For 15 crystals of four elements, the table gives the formation energy, mean nearest-neighbour distance and density as calculated with PBEsol in the unnamed code. Mean atomic masses come straight from the formula, not from the calculations.

```
crystal             formation energy (eV/atom)  mean atomic mass (u)  mean nearest-neighbour distance (Å)  density (g/cm³)
SrCaMg2O8 (P-1)                         -1.833                  25.4                                1.720              3.7
TiVMo2O8 (P-1)                          -2.315                  34.9                                1.951              5.5
Ti4InGeC2 (P-6m2)                       -0.836                  50.4                                2.292              6.0
Ni6PdPtSi8 (Pm)                         -0.599                  54.9                                2.294              7.3
Ba2AlOsO6 (Fm-3m)                       -2.372                  58.8                                2.120              8.0
ZrTiWN3 (P3m1)                          -1.278                  60.8                                2.149              9.8
TaNbVN3 (Amm2)                          -1.291                  61.1                                2.144             10.2
Zr2TiPtSi4 (Pm)                         -0.758                  67.2                                2.532              7.1
TaVPC (P-6m2)                            0.028                  68.7                                2.203              7.5
TaW2Mo2C5 (P-6m2)                       -0.244                  80.1                                2.184             12.8
Fe6Ni3Ir2Ru (Cmmm)                       0.105                  83.1                                2.443             11.7
Pd7PtSi4Ge4 (Pm)                        -0.576                  83.9                                2.456              9.1
Zn4HgTe2Se3 (R3m)                       -0.453                  95.4                                2.509              6.2
InHgPSe (R3m)                           -0.224                 106.3                                2.528              6.6
LiAgAuSn (F-43m)                        -0.313                 107.6                                2.835             10.2
```

The formation energy ranges from -2.372 eV/atom for Ba2AlOsO6 to 0.105 eV/atom for Fe6Ni3Ir2Ru. On the whole, the formation energy is higher where the mean atomic mass is higher. Against this tendency, Zn4HgTe2Se3 has a higher mean atomic mass than TaVPC (95.4 u against 68.7 u) and still a lower formation energy (-0.453 eV/atom against 0.028 eV/atom).